We calculated the mean nearest-neighbour distance, bulk modulus, shear modulus and Poisson's ratio of 7 crystals that contain tellurium. The calculations used Stillinger-Weber and were run in LAMMPS.

```
crystal             mean nearest-neighbour distance (Å)  bulk modulus (GPa)  shear modulus (GPa)  Poisson's ratio
Hg4Te3Se (Pmm2)                                   2.719                44.2                   15           0.3464
Zn2CdHg3Te6 (P3m1)                                2.713                46.4                   17           0.3366
Hg4TeS3 (P-4m2)                                   2.573                59.4                   19           0.3539
ZnHg3Te2S2 (Cm)                                   2.535                60.6                   20           0.3532
Cd3Te2S (P3m1)                                    2.659                47.6                   24           0.2831
Zn2Cd2Te2SeS (Pm)                                 2.541                61.0                   28           0.3017
Cd12Te2SeS9 (P31m)                                2.548                57.4                   35           0.2460
```

The bulk modulus and the mean nearest-neighbour distance tend to move in opposite directions. A higher bulk modulus usually comes with a smaller mean nearest-neighbour distance. Compare Hg4TeS3 with Cd12Te2SeS9. The bulk modulus is 59.4 GPa for Hg4TeS3 and 57.4 GPa for Cd12Te2SeS9. The mean nearest-neighbour distance is 2.573 Å for Hg4TeS3 and 2.548 Å for Cd12Te2SeS9, so it is larger for the crystal with the higher bulk modulus. The largest mean nearest-neighbour distance belongs to Hg4Te3Se, at 2.719 Å. The smallest belongs to ZnHg3Te2S2, at 2.535 Å. Calculations of this kind do not tell us whether each crystal can be made. Some of them exist only on paper.